**Computed maximum atomic spin moment and maximum gap near the Fermi level of point defects in crystals that contain oxygen**

All values in the table come from TASK calculations in VASP, and they cover the maximum atomic spin moment and maximum gap near the Fermi level of 11 point defects in crystals that contain oxygen. These calculations start from structures that had already been relaxed with r2SCAN.

| crystal | crystal structure | defect | max. spin moment of an atom (μB) | max. gap near the Fermi level (eV) |
|---|---|---|---|---|
| La2MgGeO6 | R-3 | In-doped, cell of 40 atoms | 0.1 | 5.5 |
| MgO2 | Pa-3 | Li-doped, cell of 48 atoms | 0.1 | 5.0 |
| BeO | wurtzite | H-doped, cell of 72 atoms | 0.1 | 6.2 |
| CaWO4 | I4_1/a | Ta-doped, cell of 24 atoms | 0.2 | 4.8 |
| Mg2SiO4 | P-3m1 | Ga-doped, cell of 42 atoms | 0.2 | 6.9 |
| MgSiO3 | C2/c | 12.5% Sb | 0.3 | 3.2 |
| WO3 | P6/mmm | Sc-doped, cell of 24 atoms | 0.3 | 0.9 |
| V2O5 | Pmmn | Ru-doped, cell of 28 atoms | 0.5 | 1.1 |
| Ta3NbO10 | Cm | 5% N | 0.6 | 1.8 |
| SiO2 | P4_12_12 | Pt-doped, cell of 24 atoms | 1.0 | 3.0 |
| ZrSiO4 | I4_1/amd | W-doped, cell of 48 atoms | 1.7 | 3.0 |

On the whole, the maximum atomic spin moment falls as the maximum gap near the Fermi level rises in this table. Against this, Pt-doped SiO2 has a larger maximum gap near the Fermi level than Sc-doped WO3 (3.0 eV against 0.9 eV), while its maximum atomic spin moment is larger: 1.0 μB against 0.3 μB.